The table below gives the Poisson's ratio and density of 18 crystals that contain arsenic, all calculated with PET-MAD-S 1.6 in UPET 0.3.1.

```
crystal         structure  Poisson's ratio  density (g/cm³)
Mg2Cu2AsP           P-6m2            0.398            4.799
CsCd4AsN2          P4/mmm            0.345            6.359
Al2In4As3N3            Cm            0.322            5.595
La3Pt3As4           I-43d            0.316            9.757
Al2In8Sb3AsP6          Pm            0.299            4.840
AlIn3SbAs3           P3m1            0.297            5.228
In5Sb4As              R3m            0.294            5.617
AlIn5SbAs3P2           P1            0.294            5.084
AlIn4As3N2             C2            0.293            5.847
GaIn5SbAs5           P3m1            0.293            5.532
GaIn2SbAs2           P3m1            0.291            5.520
Al2In4AsP5           Pmm2            0.283            4.234
Al2GaInSbAs3           P1            0.269            4.732
Zn3Al3Sb2AsSe3         Cm            0.266            4.592
Al5Ga3Sb4As4           Pm            0.260            4.506
Al3GaSbAs3             Pm            0.255            4.228
Al4As3P             P-43m            0.252            3.383
Ga4InAsP4             R3m            0.252            4.508
```

Averaged over the 6 crystals that contain gallium, the Poisson's ratio is 0.270. For the others it is 0.305. Broadly, the higher the Poisson's ratio, the higher the density, though the rule is not strict. The trend breaks down for Mg2Cu2AsP and AlIn4As3N2. Although Mg2Cu2AsP has the higher Poisson's ratio of the two (0.398 and 0.293), its density is lower than that of AlIn4As3N2 (4.799 g/cm³ and 5.847 g/cm³).